**Lattice thermal conductivity at 300 K and Young's modulus of crystals of three elements**

The unnamed code was used with PBEsol for all entries. The table holds lattice thermal conductivity at 300 K and Young's modulus. It covers 17 crystals of three elements.

```
crystal                    lattice thermal conductivity at 300 K (W/(m K))  Young's modulus (GPa)
Ga5In3Sb8 (I-4m2)                                                    11.14                  61.76
ZrHf3O8 (P2/m)                                                       15.46                 262.13
Hg6SeS5 (P3m1)                                                        0.82                  42.12
In7As6P (R3m)                                                        18.68                  69.76
GaIn6P7 (R3m)                                                        33.87                  87.07
Al5GaN6 (P3m1)                                                      130.58                 292.72
In2BiAs (I-42d)                                                       3.89                  50.83
CdSnAs2 (I-42d)                                                       7.86                  62.60
Ga2InSb3 (Imm2)                                                      13.05                  67.07
Zr3HfO8 (C222)                                                       10.06                 111.88
InCuTe2 (I-42d)                                                       8.51                  55.10
GaAgSe2 (I-42d)                                                       1.28                  50.33
RbZnF3 (cubic perovskite)                                             2.86                  97.77
ScInO3 (R32)                                                          9.43                 185.45
SiGePb (C2/m)                                                         8.49                  71.51
Ga6Sb5P (Pmm2)                                                       14.10                  80.56
Ga3In2N5 (R3m)                                                       53.22                 191.72
```

The lattice thermal conductivity at 300 K and the Young's modulus tend to rise together. A higher lattice thermal conductivity at 300 K usually comes with a higher Young's modulus. Some crystals may not follow. Ga5In3Sb8 and RbZnF3 break this trend. Ga5In3Sb8 has the higher lattice thermal conductivity at 300 K of the two, 11.14 W/(m K) against 2.86 W/(m K). Yet its Young's modulus is lower: 61.76 GPa against 97.77 GPa.